Calculated net spin moment per atom, volume per atom and formation energy of crystals that contain aluminium

Calculations with PBE+U in VASP 6.6.1 have now been completed for 9 crystals that contain aluminium, and the table presents the resulting net spin moment per atom, volume per atom and formation energy. The mean atomic mass is given by the composition and is therefore independent of the calculations reported here.

| crystal | structure | net moment per atom (μB) | volume per atom (Å³) | mean atomic mass (u) | formation energy (eV/atom) |
|---|---|---|---|---|---|
| EuMg16Al12 | I-43m | 0.246 | 20.41 | 30 | -0.06 |
| EuAl8Fe4 | I4/mmm | 0.074 | 15.03 | 45 | -0.33 |
| MnAlW2O8 | Pc | 0.000 | 11.22 | 48 | -2.40 |
| GdAl6Cu6 | Immm | 0.000 | 14.81 | 54 | -0.35 |
| GdAl3Ni | Pnma | 1.466 | 17.83 | 59 | -0.58 |
| Gd2Al3Ge4 | Cmce | 0.000 | 19.90 | 76 | -0.43 |
| EuAlCu | Amm2 | 2.423 | 20.94 | 81 | -0.20 |
| GdAlGa2 | R-3m | 0.000 | 19.88 | 81 | -0.49 |
| Gd3Zr2AlSn3 | P6_3/mcm | 2.605 | 25.12 | 115 | -0.54 |

A larger net spin moment per atom is, for the most part, accompanied by a larger volume per atom. One departure from the trend concerns EuAl8Fe4 and Gd2Al3Ge4. With a net spin moment per atom of 0.074 μB, EuAl8Fe4 lies above Gd2Al3Ge4 at 0.000 μB, but its volume per atom, 15.03 Å³, is smaller than that of Gd2Al3Ge4, 19.90 Å³. Of the crystals in the table, Gd3Zr2AlSn3 has the largest volume per atom, at 25.12 Å³, and MnAlW2O8 the smallest, at 11.22 Å³.